This table covers 8 crystals that contain tellurium. The elastic constant C33 and shear modulus shown for each were calculated with r2SCAN+D3(BJ), with the unnamed code as the code.

```
crystal            C33 (GPa)  shear modulus (GPa)
CdTe (wurtzite)        72.01                13.40
PdTe2 (CdI2 type)      73.22                28.55
Ga2TeSe (P-6m2)        29.11                18.28
PtTeSe (P-3m1)         35.67                32.34
MoTeSe (P-6m2)         50.40                33.80
PdTeSe (P-3m1)         74.25                21.31
Al2TeSe (R3m)          29.17                17.00
NbTeSe (P-3m1)         41.40                25.16
```

For this set of crystals, knowing the elastic constant C33 tells us little about the shear modulus. Looking at the shear modulus, MoTeSe comes out on top with 33.80 GPa, and CdTe comes last with 13.40 GPa.